# The effective electron mass and band gap of crystals of three elements

For 12 crystals of three elements, the following table gives the effective electron mass and band gap. All values were calculated with PW91, using GPAW 26.7.0. The calculations use structures that had previously been relaxed with PBEsol.

\begin{tabular}{lrrr}
\hline
crystal & structure & electron mass (mₑ) & band gap (eV) \\
\hline
GaB3P4 & Amm2 & 0.4 & 0.4 \\
ZnHgS2 & P3m1 & 0.1 & 0.4 \\
AlIn2N3 & Imm2 & 0.1 & 0.6 \\
AlCuO2 & Pna2\_1 & 0.6 & 0.7 \\
Mg4TeS3 & P3m1 & 0.2 & 1.2 \\
Ge2Se3S & C2 & 0.6 & 1.5 \\
GeSeS & I2\_12\_12\_1 & 0.5 & 1.7 \\
Al2CdS4 & I-4 & 0.3 & 2.9 \\
TiSi3O8 & C222 & 3.4 & 3.1 \\
GeC2O6 & C222 & 0.8 & 4.3 \\
Si2GeO6 & C222 & 0.5 & 4.7 \\
Sr3CdF8 & C2/m & 0.7 & 5.1 \\
\hline
\end{tabular}

On the whole, the band gap is larger where the effective electron mass is larger, though the tendency is not without exceptions. Not every pair fits, however. For AlCuO2 and Al2CdS4 the effective electron mass is 0.6 mₑ and 0.3 mₑ, and the band gap is 0.7 eV and 2.9 eV, so the larger effective electron mass here goes with the smaller band gap. Likewise, GaB3P4 and Mg4TeS3 do not follow the pattern. The effective electron mass of GaB3P4 is larger than that of Mg4TeS3 (0.4 mₑ and 0.2 mₑ respectively), whereas its band gap is smaller (0.4 eV against 1.2 eV). Dividing the table into the 4 crystals that contain oxygen and those that do not gives mean effective electron mass values of 1.3 mₑ and 0.4 mₑ respectively.